Calculations with PBEsol, carried out in Quantum ESPRESSO, gave the formation energy and density of states near the Fermi level of 8 crystals that contain vanadium shown in the table. Unlike the other columns, the mean atomic mass was derived from the chemical formula rather than from the calculations.

```
crystal,structure,formation energy (eV/atom),mean atomic mass (u),DOS within 0.2 eV of the Fermi level (states/eV per atom)
Nb7V,P2/m,0.03,87.66,1.5
V2Se5,I4/mmm,-0.16,70.96,0.7
VGaGe2,P3m1,0.11,66.48,0.7
VAl,Cmmm,-0.22,38.96,0.6
VSi2,P6_422,-0.59,35.70,0.6
VSO,Pmn2_1,-1.54,33.00,0.6
Ti4VN5,R-3m,-1.81,31.24,0.4
V3B4,Immm,-0.88,28.01,0.4
```

Of the crystals in the table, VGaGe2 had the highest formation energy (0.11 eV/atom) and Ti4VN5 the lowest formation energy (-1.81 eV/atom). The formation energy tended to be higher where the density of states near the Fermi level was higher, with some exceptions. An exception was Nb7V, whose density of states near the Fermi level of 1.5 states/eV per atom exceeded the 0.7 states/eV per atom of VGaGe2, while its formation energy of 0.03 eV/atom was lower than the 0.11 eV/atom of VGaGe2.